## Crystals with the rock-salt structure: maximum zone-centre phonon frequency without LO shift and lattice parameter a

For 15 crystals with the rock-salt structure, the maximum zone-centre phonon frequency without LO shift and lattice parameter a were calculated with PBEsol in VASP 6.6.1 and collected in the table below.

```
crystal  max. phonon at Γ, no LO shift (cm⁻¹)   a (Å)
CdTe                                     84.8  6.0095
LuTe                                    153.2  5.9521
SiPb                                    192.5  5.7870
ThS                                     292.5  5.6559
SiGe                                    208.5  5.1784
CeC                                     105.1  5.1237
TaSi                                    370.8  5.1040
TiSi                                    411.6  5.0372
AlP                                     246.6  5.0356
TaP                                     281.9  5.0154
CeN                                     314.6  4.9885
CdO                                     258.6  4.7072
MoC                                     403.9  4.3292
SiC                                     422.0  4.0361
VH                                     1046.0  3.9018
```

VH came out with the highest maximum zone-centre phonon frequency without LO shift (1046.0 cm⁻¹), while CdTe had the lowest (84.8 cm⁻¹). A larger lattice parameter a tended to go with a lower maximum zone-centre phonon frequency without LO shift in this table. TaSi and CdO did not fit this. The lattice parameter a of TaSi was larger (5.1040 Å against 4.7072 Å), but its maximum zone-centre phonon frequency without LO shift, 370.8 cm⁻¹, was higher than the 258.6 cm⁻¹ of CdO. ThS compared with AlP is an exception too. Although the lattice parameter a of ThS is larger (5.6559 Å against 5.0356 Å), its maximum zone-centre phonon frequency without LO shift is higher: 292.5 cm⁻¹ against 246.6 cm⁻¹.